## Calculated band gaps for crystals of four elements

This table lists the band gaps of 12 crystals of four elements. The values were calculated with HSE06+D3(BJ)-ATM in the unnamed plane-wave code. A relaxation with r2SCAN was done first. The calculations here use the resulting structures. The calculations did not produce the mean atomic mass. It was worked out from the formula.

| crystal | mean atomic mass (u) | band gap (eV) |
|---|---|---|
| NaMgBO3 (C2/c) | 18 | 5.7 |
| NaMgAlO3 (C2/c) | 20 | 4.3 |
| NaMgPO3 (Cmcm) | 21 | 0.0 |
| KTi2BiO6 (Fm-3m) | 44 | 2.9 |
| Ba3ZrTi2O9 (Amm2) | 50 | 3.6 |
| Mg5HgSe2S4 (Cm) | 51 | 2.5 |
| Al10GaInAs12 (Amm2) | 56 | 2.0 |
| Zn5HgSe2S4 (Cm) | 68 | 1.9 |
| Ag10SbPS8 (Cm) | 74 | 1.7 |
| Bi4PIO4 (C2/m) | 106 | 1.0 |
| Bi4AsIO4 (C2/m) | 110 | 0.7 |
| Bi4SbIO4 (C2/m) | 115 | 0.0 |

The mean atomic mass and the band gap seem to move in opposite directions. There may be exceptions to this. The trend does not hold for Zn5HgSe2S4 and NaMgPO3. Zn5HgSe2S4 has a mean atomic mass of 68 u, while NaMgPO3 has 21 u. However, Zn5HgSe2S4 has a band gap of 1.9 eV, which is larger than the 0.0 eV of NaMgPO3.

The crystals Bi4PIO4 1.0 eV, Bi4AsIO4 0.7 eV, Bi4SbIO4 0.0 eV differ in only one element. This element moves down the group, and the band gap decreases each time. I split the table into two groups. The 3 crystals that contain iodine have a mean band gap of 0.6 eV. For the rest, the mean is 2.7 eV.